I run rev-vdW-DF2 calculations in VASP 6.6.1 for 14 sheets that contain tellurium, and the table shows the resulting energy above the bulk, electron affinity and ionisation energy.

| crystal | form | energy above the bulk (J/m²) | electron affinity (eV) | ionisation energy (eV) |
|---|---|---|---|---|
| GeTe | 2 layers | 0.194 | 4.794 | 4.833 |
| CrGeTe3 | 2 layers | 0.325 | 4.856 | 5.135 |
| Bi2Sb2Te5Se | 3 layers | 0.327 | 4.850 | 5.097 |
| Ge2Bi3SbTe8 | single layer | 0.329 | 4.372 | 5.306 |
| Sn2BiSb3Te8 | single layer | 0.343 | 4.476 | 5.133 |
| Bi3SbTe6 | 2 layers | 0.343 | 4.710 | 5.192 |
| BiSb5Te9 | 2 layers | 0.356 | 4.623 | 5.014 |
| Sc2Te2Se | 2 layers | 0.360 | 5.227 | 5.362 |
| SnSb2Te4 | single layer | 0.363 | 4.452 | 5.107 |
| W2TeSe3 | 2 layers | 0.380 | 3.671 | 4.749 |
| Mo2Te3Se | 2 layers | 0.380 | 3.959 | 4.780 |
| WTe2 | 4 layers | 0.390 | 3.956 | 4.836 |
| Sn4TeSe2S | single layer | 0.462 | 3.674 | 4.293 |
| Ge4TeSe3 | 2 layers | 0.472 | 3.808 | 4.600 |

I see a tendency for the ionisation energy to be higher in crystals whose electron affinity is larger. Against this tendency, GeTe has a larger electron affinity than Ge2Bi3SbTe8 (4.794 eV against 4.372 eV) and yet a lower ionisation energy (4.833 eV against 5.306 eV). Of the crystals in the table, 6 contain antimony. Their mean ionisation energy is 5.142 eV, against 4.824 eV for the others. Of all the crystals here, Sc2Te2Se comes out with the highest ionisation energy (5.362 eV), while Sn4TeSe2S has the lowest (4.293 eV).